Films that contain germanium: work function and density of states near the Fermi level

Below are WC results for 7 films that contain germanium. The calculations were run in GPAW and give the work function and density of states near the Fermi level of each crystal. Before these calculations, all structures had been relaxed with r2SCAN.

```
crystal        crystal structure    film  work function (eV)  DOS within 0.2 eV of the Fermi level (states/eV per atom)
Zr2TaGe2(100)             P4/mbm   6.9 Å                3.78                                                      1.069
IrGe(010)                   Pnma   3.6 Å                4.69                                                      0.654
NiPtGe2(100)              Pmn2_1   7.2 Å                4.75                                                      0.494
WMoSi3Ge(010)               Amm2   4.6 Å                4.49                                                      0.652
LiPd2Ge(110)             Heusler   4.2 Å                4.05                                                      0.433
RhGe(001)                   Pnma  12.9 Å                4.55                                                      0.473
GeC(001)               rock salt  15.2 Å                4.55                                                      0.399
```

Of all crystals listed, Zr2TaGe2(100) has the highest density of states near the Fermi level (1.069 states/eV per atom). GeC(001) has the lowest density of states near the Fermi level (0.399 states/eV per atom). Within this set, the work function does not follow the density of states near the Fermi level in any evident way.